Crystals that contain chlorine, minimum direct gap, density and volume per atom

Values for minimum direct gap, density and volume per atom of 20 crystals that contain chlorine come from PBE+D4 calculations run in CP2K 2026.2.

```
crystal        structure  minimum direct gap (eV)  density (g/cm³)  volume per atom (Å³)
KCl            rock salt                     5.14              2.0                31.397
Cs2Rb2BrCl3         P4mm                     4.66              3.7                35.249
RbCl           rock salt                     4.89              2.7                36.694
AgBiCl4             C2/m                     1.69              4.6                27.530
AgCl           rock salt                     3.01              5.6                21.277
Sr2NCl              R-3m                     1.92              4.0                23.043
NaCl           rock salt                     4.98              2.1                22.754
CuCl         zinc blende                     0.53              4.2                19.386
CaCl2           fluorite                     4.85              2.5                25.040
LiBiCl4             C2/m                     3.06              3.8                25.718
Rb2CuSbCl6         P-3m1                     1.49              3.4                28.065
KCl            CsCl type                     5.19              2.3                27.253
CaCdCl4             P2/m                     3.72              3.1                26.126
AlGaCl6               C2                     3.72              2.8                22.697
AuBiCl4             C2/m                     1.10              5.3                28.836
AlCuCl4             P2/m                     1.60              3.1                20.761
LiICl2              R-3m                     1.92              2.7                31.467
K2BrCl            P4/mmm                     4.68              2.4                33.891
Cs3Sb2Cl9          P-3m1                     2.38              3.4                33.888
BaCdCl2F2           R-3m                     2.99              4.0                24.994
```

- Where the density is higher, the minimum direct gap is mostly smaller.
- AgCl breaks the pattern relative to Rb2CuSbCl6, with a higher density (5.6 g/cm³ vs 3.4 g/cm³) but a larger minimum direct gap (3.01 eV vs 1.49 eV).
- In the series NaCl 2.1 g/cm³, KCl (rock salt) 2.0 g/cm³, RbCl 2.7 g/cm³, the density neither rises nor falls all the way.
- The density ranges from 2.0 g/cm³ for KCl (rock salt) to 5.6 g/cm³ for AgCl.